The table below lists the surface energy and work function of 7 films with (010) faces, all calculated with PBE in VASP.

| crystal | crystal structure | film | surface energy (J/m²) | work function (eV) |
|---|---|---|---|---|
| Ba2Ge(010) | Pnma | 8.2 Å | 0.43 | 2.22 |
| CsYAg8(010) | C2/m | 7.1 Å | 0.51 | 3.67 |
| TiTaGe2(010) | Amm2 | 6.1 Å | 1.57 | 3.82 |
| HfMo(010) | Cmmm | 7.4 Å | 1.69 | 4.25 |
| TiTaAl4(010) | Amm2 | 7.9 Å | 1.77 | 4.33 |
| MoSiGe(010) | P2_1/m | 5.1 Å | 1.91 | 4.57 |
| Ta6CN5(010) | Amm2 | 9.1 Å | 3.18 | 4.61 |

Of the crystals in the table, Ta6CN5(010) had the highest surface energy (3.18 J/m²) and Ba2Ge(010) the lowest surface energy (0.43 J/m²). Sorted by work function, the crystals stood in exactly the same order as sorted by surface energy, without exception.